# Elastic constant C44, Debye temperature and shear modulus of crystals that contain antimony

This table gives 8 crystals that contain antimony and their elastic constant C44, Debye temperature and shear modulus. All values come from PBE calculations run in VASP 6.6.1.

| crystal | C44 (GPa) | elastic Debye temperature (K) | shear modulus (GPa) |
|---|---|---|---|
| Na2LiSbI6 (P4/m) | 4.28 | 102.89 | 4.30 |
| In2SbP (P-4m2) | 29.88 | 227.34 | 23.57 |
| InBSbAs (R3m) | 32.79 | 293.70 | 36.71 |
| MgPtSb (half-Heusler) | 38.00 | 237.73 | 34.54 |
| Al2SbAs (P-4m2) | 42.08 | 323.04 | 33.38 |
| IrSb3 (Im-3) | 52.91 | 289.66 | 60.16 |
| Li2NbSbO6 (R-3) | 114.67 | 661.60 | 98.35 |
| AlSbO3 (cubic perovskite) | 126.27 | 646.12 | 113.73 |

Crystals with a higher shear modulus mostly have a higher elastic constant C44 as well. InBSbAs and Al2SbAs are an exception. InBSbAs has the higher shear modulus (36.71 GPa against 33.38 GPa). Yet its elastic constant C44 is lower, at 32.79 GPa against 42.08 GPa. AlSbO3 has the highest elastic constant C44 in the table (126.27 GPa). The lowest belongs to Na2LiSbI6 (4.28 GPa).